## Calculated density of states near the Fermi level and net spin moment per atom of films with (100) faces

Calculated values (LDA, SIESTA) of the density of states near the Fermi level and net spin moment per atom are listed for 16 films with (100) faces. Structures: relaxed with PBEsol before these calculations.

| crystal | crystal structure | film | DOS within 0.2 eV of the Fermi level (states/eV per atom) | net moment per atom (μB) |
|---|---|---|---|---|
| Ni3Pd(100) | Pmmn | 4.1 Å | 1.935 | 0.596 |
| Ni5Pd2(100) | C2/m | 12.0 Å | 1.715 | 0.604 |
| NiPd(100) | C2/m | 12.8 Å | 1.685 | 0.544 |
| VNi3Rh5(100) | – | 8 Å, Ni at the surface | 1.582 | 0.005 |
| AlCo3Ru2(100) | – | 9 Å, Al at the surface | 1.299 | 0.302 |
| Co3Pd(100) | Imm2 | 7.7 Å | 1.221 | 1.429 |
| Ni2Cu3(100) | C2/m | 3.6 Å | 1.121 | 0.175 |
| Fe2Ni3(100) | C2/m | 7.1 Å | 1.079 | 1.509 |
| Mn2Sb(100) | P4/nmm | 7.7 Å | 0.945 | 1.887 |
| YMnAl(100) | P4/nmm | 6.3 Å | 0.827 | 0.717 |
| CaMnFeAs2(100) | I-4m2 | 3.8 Å | 0.744 | 0.956 |
| MnAlGe(100) | P4/nmm | 9.6 Å | 0.594 | 0.720 |
| CoRuSiGe(100) | P2_1 | 9.2 Å | 0.544 | 0.000 |
| Mn2Au5(100) | C2/m | 13.5 Å | 0.420 | 1.202 |
| VO2(100) | P4_2/mnm | 4.5 Å | 0.412 | 0.333 |
| HfVO4(100) | Cmmm | 13.1 Å | 0.236 | 0.167 |

Range of the density of states near the Fermi level: from 0.236 states/eV per atom for HfVO4(100) to 1.935 states/eV per atom for Ni3Pd(100). The net spin moment per atom does not follow the density of states near the Fermi level in any clear way.